Computed lattice parameter b, volume per atom and density for crystals of space group Cmcm that contain oxygen

What follows is a table of 7 crystals of space group Cmcm that contain oxygen with their lattice parameter b, volume per atom and density, each value calculated with LDA in Quantum ESPRESSO 7.5.

| crystal | b (Å) | volume per atom (Å³) | density (g/cm³) |
|---|---|---|---|
| InBiO4 | 9.199 | 14.67 | 7.32 |
| MgSn2O5 | 10.279 | 12.74 | 5.57 |
| CoHO2 | 11.216 | 7.29 | 5.24 |
| NiHO2 | 10.849 | 7.47 | 5.09 |
| FeHO2 | 11.406 | 7.31 | 5.05 |
| CrHO2 | 11.478 | 8.12 | 4.35 |
| Ti3O5 | 9.680 | 10.99 | 4.22 |

The volume per atom and the lattice parameter b broadly run against each other here, so that a larger volume per atom usually comes with a smaller lattice parameter b. Not every pair fits, though. CrHO2 has a volume per atom of 8.12 Å³ and CoHO2 one of 7.29 Å³, so CrHO2 is the one with the larger volume per atom, and still its lattice parameter b of 11.478 Å is larger than the 11.216 Å of CoHO2. The largest lattice parameter b belongs to CrHO2 and the smallest lattice parameter b belongs to InBiO4, with values of 11.478 Å and 9.199 Å.